### On the change in volume per atom and substitution energy of niobium-doped crystals

Listed below are the change in volume per atom and substitution energy of 15 niobium-doped crystals, each of them calculated at the r2SCAN+rVV10 level with the unnamed code.

```
crystal,crystal structure,defect,change in volume (%),substitution energy (eV)
CoSi,P2_13,"Nb-doped, cell of 32 atoms",4.02,2.7
Sr3V2O8,R-3m,"Nb-doped, cell of 26 atoms",2.87,0.2
SiC,P6_3mc,"Nb-doped, cell of 32 atoms",2.71,3.4
IrO2,P4_2/mnm,"Nb-doped, cell of 24 atoms",1.79,-5.7
LaVO4,P2_1/c,"Nb-doped, cell of 24 atoms",1.73,-0.2
WSi2,P6_222,"Nb-doped, cell of 27 atoms",0.85,-1.0
Ti2Pd,I4/mmm,"Nb-doped, cell of 27 atoms",0.58,0.6
TiCo2,cubic Laves,"Nb-doped, cell of 24 atoms",0.57,0.5
RuMo,WC type,"Nb-doped, cell of 36 atoms",0.44,-0.1
Co3W,P6_3/mmc,"Nb-doped, cell of 24 atoms",0.25,-0.6
MnSnO3,R-3,"Nb-doped, cell of 40 atoms",-0.10,-2.1
HfPt3,P6_3/mmc,"Nb-doped, cell of 32 atoms",-0.26,2.2
Y2O3,C2/m,"Nb-doped, cell of 30 atoms",-1.49,4.6
ZrHfH4,Imma,"Nb-doped, cell of 24 atoms",-1.83,1.4
CaMo2PbO8,I-4,"Nb-doped, cell of 24 atoms",-3.51,-0.5
```

The substitution energy offers little guidance as to the change in volume per atom here, since the two show no clear connection across the table. Of all the crystals listed, Nb-doped Y2O3 shows the highest substitution energy (4.6 eV), while the lowest substitution energy belongs to Nb-doped IrO2 (-5.7 eV). All defects are treated as neutral, with their energies given for the exchange of atoms with the pure elements.